Calculated minimum direct gaps for crystals of space group P-3m1

We calculated minimum direct gaps for 13 crystals of space group P-3m1 with PBE in GPAW, and the results are collected in the table below. Structural relaxation was done separately and earlier, with PBEsol. Unlike the other columns, mean atomic mass follows from the chemical formula alone.

```
crystal     minimum direct gap (eV)  mean atomic mass (u)
Sr2TiSnS6                     0.227                 53.42
Pb3Te2Se                      0.529                159.30
Rb2LiRhBr6                    1.482                 76.02
LaIn2PO6                      1.921                 49.55
AlGa2InO6                     2.283                 37.72
LaIn2AsO6                     2.309                 53.95
Ba3ZrTi2O9                    2.340                 49.53
LaIn2SbO6                     2.374                 58.63
LaIn2BiO6                     2.492                 67.35
MgBe2P2                       3.081                 20.86
Sr2MgH6                       3.135                 22.84
Al2GaN3                       4.052                 27.62
BaZrP2O8                      4.096                 34.87
```

Sorting by mean atomic mass mostly sorts by minimum direct gap in reverse: crystals with a higher mean atomic mass generally show a smaller minimum direct gap. LaIn2BiO6 goes against this: its mean atomic mass is higher than that of LaIn2PO6 (67.35 u against 49.55 u), yet its minimum direct gap is larger (2.492 eV against 1.921 eV). For Sr2TiSnS6 and LaIn2AsO6 the mean atomic mass is almost equal (53.42 u vs. 53.95 u), whereas the minimum direct gap is clearly different (0.227 eV vs. 2.309 eV).